For this table we calculated the volume per atom and density of 8 crystals of space group Pmm2 that contain phosphorus, using PET-OMat-S as implemented in UPET.

```
crystal	volume per atom (Å³)	density (g/cm³)
Al4AsP3	21.5	2.66
Al3GaAsP3	21.5	3.07
YAlAsP	27.1	3.40
AlIn3P4	24.9	4.14
AlIn3As2P2	26.4	4.59
Ga2In2SbP3	25.7	4.72
GaIn3Sb2AsP	30.6	5.19
AlInBiP	29.4	5.38
```

If you sort by density, AlInBiP comes out on top with 5.38 g/cm³, while Al4AsP3 sits at the bottom with 2.66 g/cm³. As a rule of thumb for this set, the higher the density, the larger the volume per atom, with some exceptions. One exception is Ga2In2SbP3. Its density is higher than that of YAlAsP (4.72 g/cm³ against 3.40 g/cm³), yet its volume per atom is smaller (25.7 Å³ against 27.1 Å³). Mean atomic mass in u, divided by volume per atom in Å³, times 1.6605, gives the density in g/cm³. Grouping the rows helps here: the crystals that contain indium, 5 in all, have a mean density of 4.80 g/cm³, and the others have a mean of 3.04 g/cm³.